Below are the Young's modulus, elastic constant C12 and minimum direct gap of 10 crystals that contain sulfur. All values come from calculations with WC in SIESTA.

```
crystal	Young's modulus (GPa)	C12 (GPa)	minimum direct gap (eV)
LiYS2 (R-3m)	86	32	2.79
Cd3TeS2 (I-4m2)	39	35	0.58
PtTeS (F-43m)	56	39	0.76
MgHgS2 (P-4m2)	42	40	1.26
ZnHgS2 (P6_3mc)	45	52	0.49
SrS2 (I4/mcm)	79	59	1.88
ZnCd3S4 (P-43m)	56	60	1.35
CdS (wurtzite)	46	61	1.28
Zn3CdS4 (P3m1)	71	66	1.68
ZnCu2SiS4 (I-4)	95	81	1.80
```

- The highest Young's modulus in the table belongs to ZnCu2SiS4 (95 GPa), the lowest to Cd3TeS2 (39 GPa).
- Crystals with a larger minimum direct gap mostly have a higher Young's modulus as well.
- With a minimum direct gap of 1.28 eV, CdS exceeds PtTeS (0.76 eV) in this respect, yet the Young's modulus of CdS, 46 GPa, is lower than that of PtTeS, 56 GPa.